# Computed band gap, Poisson's ratio, transverse speed of sound and maximum zone-centre phonon frequency without LO shift for crystals that contain cadmium

The table lists the band gap, Poisson's ratio, transverse speed of sound and maximum zone-centre phonon frequency without LO shift of 15 crystals that contain cadmium, calculated with r2SCAN in GPAW.

```
crystal	band gap (eV)	Poisson's ratio	transverse speed of sound (km/s)	max. phonon at Γ, no LO shift (cm⁻¹)
CdS (zinc blende)	1.52	0.373	1.9	229.6
ZnCdTe2 (P-4m2)	1.38	0.314	1.8	168.9
Na2CdSnSe3S (Cm)	1.34	0.401	1.3	324.6
AlCd2CuTe4 (I-42m)	1.31	0.322	1.9	296.6
ZnCd2Te3 (I-4m2)	1.29	0.325	1.7	172.8
CdSe (wurtzite)	1.09	0.368	1.7	185.2
BaCd2P2 (P-3m1)	1.06	0.245	2.5	260.1
CdSe (zinc blende)	1.02	0.365	1.7	164.0
AlCd2AuTe4 (I-42m)	0.90	0.340	1.7	296.0
MgCdHgTe3 (P3m1)	0.79	0.343	1.6	254.3
InCd2AgSe4 (I-42m)	0.65	0.374	1.6	205.3
Cd2HgTe2Se (I-4m2)	0.42	0.352	1.5	161.8
HgCdTe2 (P3m1)	0.28	0.347	1.4	138.0
YCd (CsCl type)	0.00	0.279	2.2	128.0
CdTe (rock salt)	0.00	0.310	1.8	71.1
```

Transverse speed of sound and Poisson's ratio are negatively correlated in this set: crystals whose transverse speed of sound is higher mostly have a lower Poisson's ratio. CdS and ZnCd2Te3 run counter to this tendency. With 1.9 km/s, CdS has a higher transverse speed of sound than ZnCd2Te3 with 1.7 km/s, but a higher Poisson's ratio: 0.373 compared with 0.325. The highest Poisson's ratio in the table belongs to Na2CdSnSe3S (0.401), the lowest Poisson's ratio to BaCd2P2 (0.245). For the crystals that contain selenium, 5 in number, the Poisson's ratio averages 0.372. The others average 0.320. Calculations such as these cannot establish that every crystal listed can be made. Some of them exist only on paper.